# Table of density and volume per atom for crystals that contain phosphorus

Values of density and volume per atom for 16 crystals that contain phosphorus. They were calculated in VASP with optB86b-vdW. The mean atomic mass is not a calculated result. It follows from the formula.

| crystal | structure | density (g/cm³) | volume per atom (Å³) | mean atomic mass (u) |
|---|---|---|---|---|
| ScPb2PS6 | Fm-3m | 5.410 | 20.95 | 68 |
| CdGeP2 | R3m | 4.352 | 23.56 | 62 |
| GaIn2Sb2P | I-4m2 | 5.275 | 30.11 | 96 |
| GaIn2Sb2P | P3m1 | 5.263 | 30.17 | 96 |
| Hf2Si2PI | P4mm | 8.170 | 19.34 | 95 |
| TaWMoP3 | P3m1 | 10.289 | 14.89 | 92 |
| Ru4GeP | P4mm | 9.921 | 14.17 | 85 |
| GePbP2 | R3m | 5.082 | 27.92 | 85 |
| Al2AsP | P-4m2 | 3.029 | 21.91 | 40 |
| GaInP2 | R3m | 4.414 | 23.18 | 62 |
| Ga2PN | P-6m2 | 4.453 | 17.19 | 46 |
| Al2PN | R3m | 2.712 | 15.15 | 25 |
| AlInSbP | P3m1 | 4.456 | 27.44 | 74 |
| Al2Ga2Sb2PN | P2 | 4.655 | 21.49 | 60 |
| BaInP | I4_1md | 5.232 | 29.95 | 94 |
| SnP | rock salt | 5.748 | 21.62 | 75 |

The highest density is that of TaWMoP3, at 10.289 g/cm³. The lowest density is that of Al2PN, at 2.712 g/cm³. There is a tendency here. Crystals with a higher mean atomic mass usually have a higher density.

GaIn2Sb2P (P3m1) goes against this: its mean atomic mass is higher than that of Ru4GeP (96 u against 85 u), yet its density is lower (5.263 g/cm³ against 9.921 g/cm³). GaIn2Sb2P (P3m1) is less dense than Ru4GeP although its atoms are heavier. The reason is that they take up more room: 30.17 Å³ per atom against 14.17 Å³. The mean density is 3.713 g/cm³ over the 4 crystals that contain aluminium. Over the others it is 6.134 g/cm³.